### Films with (11-20) faces: calculated work function and mean nearest-neighbour distance

We calculated the work function and mean nearest-neighbour distance of 10 films with (11-20) faces with r2SCAN in the unnamed code. The results are collected in the table below.

| crystal | crystal structure | film | work function (eV) | mean nearest-neighbour distance (Å) |
|---|---|---|---|---|
| PbTe(11-20) | – | 11 Å, Pb at the surface | 4.37 | 3.150 |
| ThLa2Cd6(11-20) | – | 8 Å, La at the surface | 3.73 | 3.037 |
| La3ScGe3(11-20) | P-6m2 | 4.7 Å | 2.83 | 2.832 |
| Al3Ag(11-20) | P-6m2 | 10.1 Å | 4.17 | 2.737 |
| InAuPdSn(11-20) | – | 8 Å, In at the surface | 4.23 | 2.711 |
| NbSi2(11-20) | P6_422 | 4.0 Å | 4.35 | 2.519 |
| TiSe(11-20) | NiAs type | 5.0 Å | 3.85 | 2.493 |
| NbS(11-20) | NiAs type | 4.9 Å | 3.60 | 2.433 |
| Al3Ni2(11-20) | P-3m1 | 8.0 Å | 4.80 | 2.397 |
| MoN(11-20) | WC type | 4.3 Å | 4.04 | 2.088 |

The work function does not follow the mean nearest-neighbour distance in any clear way for these crystals. Among these crystals, the work function ranges from 2.83 eV for La3ScGe3(11-20) to 4.80 eV for Al3Ni2(11-20). Compare NbS(11-20) and Al3Ni2(11-20). Their mean nearest-neighbour distances are close, 2.433 Å against 2.397 Å. Their work functions are not: 3.60 eV against 4.80 eV.